Crystals of space group Pmm2: longitudinal speed of sound, mean nearest-neighbour distance and density

This table holds calculated longitudinal speed of sound, mean nearest-neighbour distance and density for 15 crystals of space group Pmm2. The calculations used MACE-MPA-0 and were run in MACE.

| crystal | longitudinal speed of sound (km/s) | mean nearest-neighbour distance (Å) | density (g/cm³) |
|---|---|---|---|
| RbCd3HgAs3 | 2.3 | 2.89 | 6.2 |
| CsRb5Au2Ge8 | 2.5 | 2.94 | 4.6 |
| AlSb3As2P2 | 3.5 | 2.58 | 5.1 |
| GaIn3As4 | 4.0 | 2.59 | 5.2 |
| MnCd3S4 | 4.1 | 2.50 | 4.3 |
| AgIrW2 | 4.7 | 2.75 | 17.8 |
| Ba2LaCu2BiO7 | 4.7 | 2.24 | 7.0 |
| Co2Ni6Pd3Pt | 5.3 | 2.55 | 10.8 |
| PtIrWMo | 5.4 | 2.74 | 18.3 |
| ZrHf2VN4 | 6.3 | 2.21 | 10.2 |
| TaVCN | 6.5 | 2.16 | 10.5 |
| BaSrZr2O6 | 6.6 | 2.24 | 5.5 |
| Al3B3AsP5 | 6.8 | 2.12 | 2.9 |
| NbCrSiC | 6.9 | 2.22 | 6.3 |
| CrMo7N8 | 8.7 | 2.13 | 8.9 |

Where the longitudinal speed of sound is higher, the mean nearest-neighbour distance is mostly smaller. PtIrWMo and MnCd3S4 go against this tendency. PtIrWMo has the higher longitudinal speed of sound of the two (5.4 km/s against 4.1 km/s). Yet its mean nearest-neighbour distance is larger: 2.74 Å against 2.50 Å. The 3 crystals that contain nitrogen have a mean longitudinal speed of sound of 7.2 km/s. The others have a mean of 4.7 km/s. CrMo7N8 and RbCd3HgAs3 mark the two ends of the longitudinal speed of sound range. The value is 8.7 km/s for CrMo7N8 and 2.3 km/s for RbCd3HgAs3.